**Calculated volume per atom, density of states near the Fermi level and band gap for crystals that contain strontium**

Below you find the volume per atom, density of states near the Fermi level and band gap for 11 crystals that contain strontium. The numbers are calculated values. We used r2SCAN in VASP. No calculation is behind the mean atomic mass. You can read it off the formula.

| crystal | structure | mean atomic mass (u) | volume per atom (Å³) | DOS within 0.2 eV of the Fermi level (states/eV per atom) | band gap (eV) |
|---|---|---|---|---|---|
| SrGa4 | I4/mmm | 73 | 21.0 | 0.2 | 0.0 |
| SrAlGe | P-6m2 | 62 | 25.4 | 0.4 | 0.0 |
| SrMoO3 | cubic perovskite | 46 | 12.6 | 0.4 | 0.0 |
| SrScSi4 | I-4m2 | 41 | 20.1 | 0.3 | 0.0 |
| SrRh2Ge2 | I4/mmm | 88 | 19.1 | 0.3 | 0.0 |
| SrIn4 | I4/mmm | 109 | 29.2 | 0.2 | 0.0 |
| SrLaCuO4 | I4mm | 51 | 13.1 | 0.3 | 0.0 |
| Sr2NbPbO6 | Fm-3m | 57 | 15.1 | 0.2 | 0.0 |
| Sr2CdGeO5 | Pmm2 | 49 | 15.4 | 0.1 | 0.0 |
| SrCaHg2 | Heusler | 132 | 29.0 | 0.6 | 0.0 |
| Sr2RuSnO6 | P4/mmm | 49 | 12.9 | 0.2 | 0.0 |

Of all crystals here, SrIn4 has the largest volume per atom: 29.2 Å³. SrMoO3 has the smallest volume per atom: 12.6 Å³. Crystals with a higher mean atomic mass tend to have a larger volume per atom as well.

Take SrLaCuO4 and SrScSi4. The mean atomic mass of SrLaCuO4 is higher, 51 u against 41 u. But its volume per atom is smaller, 13.1 Å³ against 20.1 Å³. The mean volume per atom is 13.8 Å³ for the 5 crystals that contain oxygen. It is 24.0 Å³ for all the others.